The table lists the distance to the site's neighbours, change in volume per atom and density of states near the Fermi level of 6 sulfur-doped crystals, calculated with r2SCAN in the unnamed code.

```json
[
  {"crystal": "Ba2CuO3", "crystal structure": "Immm", "defect": "S-doped, cell of 30 atoms", "mean distance to neighbours (Å)": 2.27, "change in volume (%)": 4.214, "DOS within 0.4 eV of the Fermi level (states/eV per atom)": 0.128},
  {"crystal": "CaCuO2", "crystal structure": "P4/mmm", "defect": "S-doped, cell of 32 atoms", "mean distance to neighbours (Å)": 2.09, "change in volume (%)": 4.588, "DOS within 0.4 eV of the Fermi level (states/eV per atom)": 0.181},
  {"crystal": "Hf2TiN3", "crystal structure": "P2_1/m", "defect": "S-doped, cell of 24 atoms", "mean distance to neighbours (Å)": 2.44, "change in volume (%)": 4.205, "DOS within 0.4 eV of the Fermi level (states/eV per atom)": 0.350},
  {"crystal": "InP", "crystal structure": "rock salt", "defect": "S-doped, cell of 32 atoms", "mean distance to neighbours (Å)": 2.79, "change in volume (%)": 0.129, "DOS within 0.4 eV of the Fermi level (states/eV per atom)": 0.409},
  {"crystal": "Ta2CN", "crystal structure": "Cmc2_1", "defect": "S-doped, cell of 32 atoms", "mean distance to neighbours (Å)": 2.38, "change in volume (%)": 2.644, "DOS within 0.4 eV of the Fermi level (states/eV per atom)": 0.476},
  {"crystal": "RuO2", "crystal structure": "P4_2/mnm", "defect": "S-doped, cell of 24 atoms", "mean distance to neighbours (Å)": 2.13, "change in volume (%)": 3.859, "DOS within 0.4 eV of the Fermi level (states/eV per atom)": 0.577}
]
```

Among these crystals, the density of states near the Fermi level was highest for S-doped RuO2, with 0.577 states/eV per atom, and lowest for S-doped Ba2CuO3, with 0.128 states/eV per atom. Crystals with a larger change in volume per atom mostly showed a lower density of states near the Fermi level. The tendency did not hold for S-doped RuO2 compared with S-doped InP: with a larger change in volume per atom (3.859 % against 0.129 %), S-doped RuO2 had a higher density of states near the Fermi level, 0.577 states/eV per atom against 0.409 states/eV per atom. For S-doped Ba2CuO3 and S-doped Hf2TiN3, the change in volume per atom was almost equal (4.214 % against 4.205 %), whereas the density of states near the Fermi level differed clearly (0.128 states/eV per atom against 0.350 states/eV per atom).